The table below lists the volume per atom and formation energy of 14 crystals of three elements, calculated with MACE-MPA-0+D3(BJ) in MACE 0.3.16. For clarity, the mean atomic mass is derived from the formula and is not a calculated result.

| crystal | structure | volume per atom (Å³) | mean atomic mass (u) | formation energy (eV/atom) |
|---|---|---|---|---|
| ZrHfO4 | Pmmn | 11.3 | 56 | −3.6605 |
| LaAlO3 | R-3c | 10.9 | 43 | −3.5835 |
| HfTiO4 | P2_1 | 10.6 | 48 | −3.4711 |
| HfSiO4 | I4_1/amd | 10.8 | 45 | −3.4451 |
| YNbO4 | P-4m2 | 11.5 | 41 | −3.1002 |
| TiSi2O6 | C2 | 14.4 | 22 | −3.0252 |
| LuGaO3 | R32 | 11.6 | 59 | −2.9222 |
| LuGaO3 | R-3c | 10.7 | 59 | −2.9116 |
| Mg2ZnO3 | P-3m1 | 9.5 | 27 | −2.4755 |
| Mg2BrCl3 | C2/m | 23.4 | 39 | −2.0167 |
| Zn5HgS6 | Pm | 20.5 | 60 | −0.7456 |
| Hg2PbI6 | R3m | 37.2 | 152 | −0.6918 |
| GaIn3Se4 | P3m1 | 28.9 | 91 | −0.5154 |
| GaInP2 | P3m1 | 23.1 | 62 | −0.2554 |

Of the crystals listed, Hg2PbI6 has the largest volume per atom, at 37.2 Å³, while Mg2ZnO3 has the smallest, at 9.5 Å³. Crystals with a larger volume per atom tend to have a higher formation energy as well, although the trend is not strict. One departure from the trend: ZrHfO4 has a larger volume per atom than Mg2ZnO3 (11.3 Å³ versus 9.5 Å³), while its formation energy is lower (−3.6605 eV/atom versus −2.4755 eV/atom). YNbO4 and LuGaO3 (R-3c) form a further exception: YNbO4 has the larger volume per atom (11.5 Å³ against 10.7 Å³), yet its formation energy of −3.1002 eV/atom is lower than the −2.9116 eV/atom of LuGaO3 (R-3c). For the 9 crystals that contain oxygen, the volume per atom averages 11.3 Å³. The remaining crystals average 26.6 Å³. With volumes per atom of 23.4 Å³ and 23.1 Å³, Mg2BrCl3 and GaInP2 hardly differ in this respect, whereas their formation energies of −2.0167 eV/atom and −0.2554 eV/atom do.